## Table of ionisation energy and band gap for single layers

Calculations with PBE in Quantum ESPRESSO gave the ionisation energy and band gap of 20 single layers, which are collected in the table below.

| crystal | ionisation energy (eV) | band gap (eV) |
|---|---|---|
| Ge2TeS | 4.3 | 1.00 |
| GaAl3N4 | 5.3 | 2.78 |
| Bi4Sb2Te3Se6 | 5.7 | 0.88 |
| MoS3 | 6.5 | 1.17 |
| SnBiSbTe4 | 5.0 | 0.70 |
| ZrPtS4 | 6.1 | 0.84 |
| In8TeSe4S3 | 5.9 | 1.48 |
| KBr | 6.0 | 4.44 |
| Cu2SO4 | 5.4 | 2.09 |
| CaCdBr4 | 7.4 | 3.31 |
| TaRhS4 | 5.9 | 0.48 |
| InBr | 5.1 | 2.41 |
| TiSn2S6 | 6.5 | 0.59 |
| AgPb4ClO4 | 5.7 | 2.88 |
| NbCoS4 | 5.3 | 0.00 |
| ZnGeCl6 | 7.8 | 2.55 |
| Bi3SbTe3Se3 | 5.4 | 0.51 |
| TlF | 5.7 | 3.62 |
| Cu2ReBr6 | 5.6 | 0.51 |
| SbN | 4.8 | 1.79 |

Across these crystals, the band gap varied without any evident pattern with respect to the ionisation energy. The ionisation energy ranged from 4.3 eV for Ge2TeS to 7.8 eV for ZnGeCl6.